Point defects in crystals that contain silicon, calculated maximum shift of a host atom, outward shift of the neighbours and defect formation energy

This table holds calculated maximum shift of a host atom, outward shift of the neighbours and defect formation energy for 13 point defects in crystals that contain silicon. The method was SevenNet-l3i5, and the program was SevenNet.

| crystal | crystal structure | defect | max. shift of a host atom (Å) | mean outward shift of neighbours (Å) | defect formation energy (eV) |
|---|---|---|---|---|---|
| Al2Ga2SiO8 | C2/m | Al vacancy, cell of 25 atoms | 0.23 | 0.2 | 12.0 |
| Mg2SiGeO6 | R3 | Mg-on-Ge antisite, cell of 40 atoms | 0.16 | 0.1 | 1.8 |
| PdPtSi2 | Pmn2_1 | Si vacancy (site 2 of 2), cell of 31 atoms | 0.14 | 0.0 | 0.7 |
| PtSi | Pnma | Si-on-Pt antisite, cell of 32 atoms | 0.23 | 0.0 | 3.4 |
| ZrTaIr2Si2 | Pmn2_1 | Zr vacancy, cell of 23 atoms | 0.17 | 0.0 | 3.1 |
| SiGe4SnN8 | C2/m | Si-on-Ge antisite (6-fold site), cell of 28 atoms | 0.08 | -0.1 | -2.1 |
| YTaSi2O8 | I-4 | O vacancy (site 1 of 2), cell of 23 atoms | 0.20 | -0.1 | 5.4 |
| HfTiSiGe | Pm | Hf vacancy (next to 3 Ge and 4 Si), cell of 31 atoms | 0.35 | -0.2 | 2.8 |
| Si4SnC5 | R3m | C-on-Si antisite (site 2 of 4), cell of 30 atoms | 0.24 | -0.2 | 4.7 |
| Si | diamond | Si vacancy, cell of 31 atoms | 0.25 | -0.3 | 2.2 |
| Si11Ge | P-4m2 | Ge vacancy, cell of 47 atoms | 0.29 | -0.3 | 2.4 |
| Si3GeO8 | C2 | O vacancy (site 4 of 4), cell of 23 atoms | 0.73 | -0.3 | 5.1 |
| SiGe2 | P3m1 | Ge vacancy (next to 1 Ge and 3 Si), cell of 23 atoms | 2.12 | -0.6 | 1.7 |

A larger maximum shift of a host atom usually goes with a smaller outward shift of the neighbours in this table. The Al vacancy in Al2Ga2SiO8 goes against this. Its maximum shift of a host atom is larger than that of the Si-on-Ge antisite in SiGe4SnN8 (0.23 Å against 0.08 Å). Yet its outward shift of the neighbours is larger (0.2 Å against -0.1 Å).